## A look at electron affinity, ionisation energy and band gap across films with (110) faces

We calculated electron affinity, ionisation energy and band gap for 9 films with (110) faces with PBE+D4, using CP2K 2026.2, and put the results in the table below. The structures themselves were relaxed beforehand with PBE.

<table>
<tr><th>crystal</th><th>crystal structure</th><th>film</th><th>electron affinity (eV)</th><th>ionisation energy (eV)</th><th>band gap (eV)</th></tr>
<tr><td>ZnO(110)</td><td>zinc blende</td><td>6.5 Å</td><td>4.65</td><td>6.03</td><td>1.379</td></tr>
<tr><td>AlAs(110)</td><td>zinc blende</td><td>16.2 Å</td><td>4.35</td><td>5.38</td><td>1.038</td></tr>
<tr><td>InN(110)</td><td>zinc blende</td><td>7.1 Å</td><td>4.66</td><td>5.27</td><td>0.614</td></tr>
<tr><td>InCuSe2(110)</td><td>I-42d</td><td>6.2 Å</td><td>4.28</td><td>5.14</td><td>0.862</td></tr>
<tr><td>CuInS2(110)</td><td>I-42d</td><td>7.9 Å</td><td>4.38</td><td>5.06</td><td>0.681</td></tr>
<tr><td>NaC(110)</td><td>I4_1/acd</td><td>9.6 Å</td><td>1.51</td><td>4.94</td><td>3.424</td></tr>
<tr><td>InAs(110)</td><td>zinc blende</td><td>6.5 Å</td><td>4.40</td><td>4.93</td><td>0.526</td></tr>
<tr><td>AlN(110)</td><td>rock salt</td><td>10.1 Å</td><td>3.58</td><td>4.67</td><td>1.087</td></tr>
<tr><td>BaO(110)</td><td>rock salt</td><td>7.9 Å</td><td>1.07</td><td>2.72</td><td>1.656</td></tr>
</table>

- Crystals with a larger band gap mostly have a smaller electron affinity.
- It doesn't hold for ZnO(110) compared with InCuSe2(110). Its band gap is larger (1.379 eV against 0.862 eV), yet its electron affinity, at 4.65 eV, is larger than that of InCuSe2(110), at 4.28 eV.
- If you split off the 4 crystals that contain indium, their average band gap is 0.671 eV, compared with 1.717 eV for the others.